Here are 7 crystals of space group Pm-3m that contain carbon. For each one we give the volume per atom, formation energy and density of states near the Fermi level, calculated with SCAN in VASP.

| crystal | volume per atom (Å³) | formation energy (eV/atom) | DOS within 0.2 eV of the Fermi level (states/eV per atom) |
|---|---|---|---|
| Lu3AlC | 20.78 | -0.555 | 0.1 |
| Sc3CdC | 18.69 | -0.628 | 1.1 |
| Lu3TlC | 21.05 | -0.707 | 0.1 |
| Lu3InC | 21.22 | -0.724 | 0.1 |
| Ta4CN3 | 10.65 | -0.840 | 0.4 |
| V4CN3 | 8.68 | -0.987 | 0.8 |
| Hf4CN3 | 11.57 | -1.797 | 0.3 |

The volume per atom spans a range from 8.68 Å³ for V4CN3 to 21.22 Å³ for Lu3InC. Crystals with a larger volume per atom tend to have a lower density of states near the Fermi level. Compare Sc3CdC with Ta4CN3. The volume per atom is 18.69 Å³ for Sc3CdC and 10.65 Å³ for Ta4CN3. By the tendency, you would expect the opposite of what we find: the density of states near the Fermi level of Sc3CdC is higher, 1.1 states/eV per atom against 0.4 states/eV per atom.